Calculations with LDA in CP2K gave ionisation energy, band gap and electron affinity for 12 films with (11-20) faces. The table collects the results. The crystal structures had been relaxed beforehand with PBEsol.

```
crystal             crystal structure   film  ionisation energy (eV)  band gap (eV)  electron affinity (eV)
CdHg2S3(11-20)                   P3m1  8.3 Å                   5.776           0.95                     4.8
AlIn2Sb2P(11-20)                 P3m1  6.5 Å                   5.133           0.38                     4.8
Ga2AsN(11-20)                     R3m  5.4 Å                   5.059           0.30                     4.8
AlInAsP(11-20)                    R3m  8.2 Å                   5.455           1.25                     4.2
Al3In2As5(11-20)                  R3m  8.3 Å                   5.289           1.13                     4.2
GaBAs2(11-20)                     R3m  3.7 Å                   5.562           1.41                     4.1
Al2Ga2InAs5(11-20)                R3m  8.1 Å                   5.170           1.02                     4.1
Ga3In2As5(11-20)                  R3m  8.2 Å                   5.014           1.00                     4.0
Al2Ga2InSb5(11-20)                R3m  4.4 Å                   5.103           1.17                     3.9
Al3In2Sb5(11-20)                  R3m  4.5 Å                   5.194           1.28                     3.9
AlGaPN(11-20)                    P3m1  3.5 Å                   5.852           2.41                     3.4
Al2CS(11-20)                      R3m  3.4 Å                   4.834           1.89                     2.9
```

The band gap is largest for AlGaPN(11-20) (2.41 eV). It is smallest for Ga2AsN(11-20) (0.30 eV). The table shows a tendency. As the electron affinity grows, the band gap mostly falls. One exception is AlInAsP(11-20). Its electron affinity of 4.2 eV exceeds the 4.0 eV of Ga3In2As5(11-20). Its band gap, 1.25 eV, is nevertheless larger than the 1.00 eV of Ga3In2As5(11-20).